Calculated band gaps of crystals of the CdI2 type

For 6 crystals of the CdI2 type, we calculated the band gaps with MS2, using GPAW, and collect the results in the following table. The geometries entering these calculations come from a prior relaxation with rev-vdW-DF2. No calculation is needed for the mean atomic mass, which follows from the formula.

```
crystal  band gap (eV)  mean atomic mass (u)
PtS2              0.41                  86.4
ZrSe2             0.40                  83.1
TiSe2             0.00                  68.6
PtSe2             0.00                 117.7
SnSe2             0.67                  92.2
PtTe2             0.00                 150.1
```

The mean atomic mass does not follow the band gap in any obvious way here.